# Point defects in crystals that contain cobalt: substitution energy and distance to the site's neighbours

The substitution energy and distance to the site's neighbours of 8 point defects in crystals that contain cobalt are collected here. Each value is the result of a calculation with PET-OMat-S in UPET.

```
crystal	crystal structure	defect	substitution energy (eV)	mean distance to neighbours (Å)
Co3IrSi4	R3	Au-doped, cell of 32 atoms	2.659	2.66
AlCo	P4/mmm	Fe-doped, −0.5% biaxial strain in the (001) plane, cell of 32 atoms	1.217	2.46
HfCo2Si2	I4/mmm	Ge-doped, cell of 25 atoms	0.882	2.32
Co	fcc	In-doped, cell of 27 atoms	0.835	2.61
Fe7Co	Im-3m	Ni-doped, cell of 32 atoms	0.221	2.48
HfCo2	cubic Laves	Zn-doped, cell of 24 atoms	0.210	2.46
CoRh	WC type	Ni-doped, cell of 36 atoms	-0.008	2.63
Al4CoAg	R-3m	Pd-doped, cell of 24 atoms	-0.809	2.57
```

Among these crystals, Au-doped Co3IrSi4 has the highest substitution energy (2.659 eV) and Pd-doped Al4CoAg the lowest substitution energy (-0.809 eV). Sorted by substitution energy, the crystals show no orderly pattern in their distances to the site's neighbours. The defects are neutral. Their energies are for atoms exchanged with the pure elements.